Table of Young's modulus, formation energy and longitudinal speed of sound for crystals that contain zirconium

For 15 crystals that contain zirconium, Young's modulus, formation energy and longitudinal speed of sound were computed at the PET-OMAD-S level with UPET 0.3.1, as listed below.

```
crystal               Young's modulus (GPa)  formation energy (eV/atom)  longitudinal speed of sound (km/s)
Zr3NbC4 (Pm-3m)                         374                      −0.886                                 7.8
Zr5C2N3 (R-3m)                          363                      −1.610                                 7.7
Zr3CN2 (Immm)                           360                      −1.679                                 7.7
ScZrBC2 (Cmcm)                          222                      −0.689                                 7.6
Zr4NbN5 (R-3m)                          340                      −1.814                                 7.5
ZrTi2NbSi8 (Pm)                         228                      −0.654                                 7.4
ZrTaWSi6 (P2)                           287                      −0.524                                 6.4
Zr2Hf3N5 (Immm)                         373                      −1.959                                 6.3
ZrVSi2 (Pmmm)                           155                      −0.413                                 6.3
ZrTi3Si4 (Pmmm)                         111                      −0.600                                 6.1
Zr2Hf2Si4Se3S (I4mm)                    187                      −1.172                                 5.5
ZrZnH6 (R-3m)                            87                      −0.065                                 5.2
ZrS2 (P2_1/c)                            90                      −1.571                                 5.0
Zr3Al (Pm-3n)                           102                      −0.261                                 4.9
ZrTa (Cmmm)                              51                       0.131                                 3.6
```

The formation energy is highest for ZrTa at 0.131 eV/atom and lowest for Zr2Hf3N5 at −1.959 eV/atom. As a rule, the entries with higher formation energies show lower Young's moduli. Counterexample: ZrTaWSi6, formation energy −0.524 eV/atom, Young's modulus 287 GPa, against ZrS2, formation energy −1.571 eV/atom, Young's modulus 90 GPa. The formation energy is higher for ZrTaWSi6, the Young's modulus higher. Averaged over the 4 crystals that contain nitrogen, the formation energy is −1.766 eV/atom. The remaining entries average −0.609 eV/atom.